## Table of electron affinity, band gap and ionisation energy for films that contain phosphorus

Calculations with PBEsol in Quantum ESPRESSO 7.5 gave the electron affinity, band gap and ionisation energy of 8 films that contain phosphorus. The table shows the results.

| crystal | crystal structure | film | electron affinity (eV) | band gap (eV) | ionisation energy (eV) |
|---|---|---|---|---|---|
| AlGa2AsP2(100) | I-4m2 | 5.9 Å | 5.091 | 0.20 | 5.3 |
| Ta3P3Se2O13(100) | – | 10 Å, Se at the surface | 4.745 | 0.80 | 5.5 |
| InP(110) | – | 10 Å, P at the surface | 4.190 | 0.99 | 5.2 |
| B4PN3(11-20) | P3m1 | 5.4 Å | 4.163 | 1.02 | 5.2 |
| Ga2In3AsP4(010) | Imm2 | 4.1 Å | 3.799 | 1.23 | 5.0 |
| Ga2InAs2P(11-20) | P3m1 | 4.0 Å | 3.685 | 1.65 | 5.3 |
| In5SbP4(100) | I-4m2 | 4.3 Å | 3.672 | 1.05 | 4.7 |
| Ga2PN(11-20) | P3m1 | 3.5 Å | 3.244 | 2.28 | 5.5 |

In this table, the band gap of Ga2PN(11-20) is the largest, at 2.28 eV. That of AlGa2AsP2(100) is the smallest, at 0.20 eV. Crystals with a larger electron affinity mostly have a smaller band gap. Ga2In3AsP4(010) and In5SbP4(100) break the pattern. The electron affinity is 3.799 eV for Ga2In3AsP4(010) and 3.672 eV for In5SbP4(100). The band gap is 1.23 eV for Ga2In3AsP4(010) and 1.05 eV for In5SbP4(100), so that of Ga2In3AsP4(010) is larger.